### Computed electron affinity, minimum direct gap and ionisation energy of selected films with (010) faces

The table below gives the electron affinity, minimum direct gap and ionisation energy of 15 films with (010) faces, which I calculated with HSE06 in VASP. The geometries come from a prior relaxation with PBEsol.

| crystal | crystal structure | film | electron affinity (eV) | minimum direct gap (eV) | ionisation energy (eV) |
|---|---|---|---|---|---|
| TiO2(010) | Pbca | 9.2 Å | 4.797 | 4.187 | 8.974 |
| InTe(010) | C2/m | 8.9 Å | 4.240 | 1.202 | 5.293 |
| CdGeSnO4(010) | – | 10 Å, Ge at the surface | 4.223 | 3.261 | 6.714 |
| ZnGeN2(010) | Pna2_1 | 9.6 Å | 3.931 | 2.916 | 6.827 |
| Ge3Te2S(010) | Cm | 4.0 Å | 3.794 | 1.320 | 4.987 |
| CdAs(010) | – | 8 Å, As at the surface | 3.656 | 1.278 | 4.925 |
| SiGe3(010) | Imm2 | 13.1 Å, H-capped | 3.600 | 1.064 | 4.664 |
| Ga3SbAsP(010) | Imm2 | 4.1 Å | 3.511 | 1.640 | 5.151 |
| Mg2SnS3(010) | Immm | 8.2 Å | 3.082 | 1.807 | 4.699 |
| HfTiO4(010) | P2_1/m | 5.8 Å | 2.822 | 5.869 | 8.684 |
| Mg2SeS(010) | Pmmn | 10.6 Å | 2.683 | 3.429 | 5.649 |
| ScAlN2(010) | Pmmn | 10.9 Å | 2.338 | 2.294 | 4.630 |
| InBr(010) | Cmcm | 6.0 Å | 2.263 | 3.067 | 5.290 |
| ZrHfO4(010) | P2_1/m | 5.4 Å | 2.181 | 4.614 | 6.795 |
| HfO2(010) | P2_1/c | 5.2 Å | 1.739 | 3.100 | 4.839 |

As a rule, a higher ionisation energy goes with a larger minimum direct gap in this table, with some exceptions. InTe(010) goes against this. Its ionisation energy is higher than that of ScAlN2(010) (5.293 eV against 4.630 eV), yet its minimum direct gap is smaller (1.202 eV against 2.294 eV). The 3 crystals that contain hafnium have a mean minimum direct gap of 4.528 eV, against 2.289 eV for the others.